Here we give the c-axis Drude plasma energy, c-axis phonon-limited resistivity at 300 K, electron–phonon coupling constant and Fermi velocity for 10 crystals of space group I4/mmm. These are calculated values, obtained with r2SCAN in the unnamed plane-wave code.

```
crystal  c-axis Drude plasma energy (eV)  c-axis phonon-limited resistivity at 300 K (μΩ cm)  electron–phonon coupling λ  mean Fermi velocity (×10⁵ m/s)
Ta2V                               6.054                                                36.4                       1.214                             4.1
AuPt3                              5.657                                                18.7                       0.558                             3.2
NbRe2                              7.152                                                18.0                       0.840                             6.5
AuPt2                              5.624                                                14.2                       0.426                             3.7
VNi3                               3.943                                                12.9                       0.188                             2.9
PtRh3                              8.577                                                 6.8                       0.422                             4.2
VW2                                6.759                                                 5.0                       0.226                             6.9
AlCu3                              8.348                                                 4.8                       0.297                            10.0
Pt                                10.642                                                 4.3                       0.442                             6.8
Ag3Pd                              7.738                                                 1.5                       0.089                            11.1
```

Of all the crystals in the table, Ag3Pd has the highest Fermi velocity (11.1 ×10⁵ m/s) and VNi3 has the lowest Fermi velocity (2.9 ×10⁵ m/s). Where the Fermi velocity is higher, the c-axis phonon-limited resistivity at 300 K is usually lower. Compare Ta2V and VNi3. The Fermi velocity of Ta2V (4.1 ×10⁵ m/s) is higher than that of VNi3 (2.9 ×10⁵ m/s), but the c-axis phonon-limited resistivity at 300 K of Ta2V (36.4 μΩ cm) is higher than that of VNi3 (12.9 μΩ cm). Among the crystals that contain platinum, 4 in number, the mean Fermi velocity is 4.5 ×10⁵ m/s, against 6.9 ×10⁵ m/s among the others.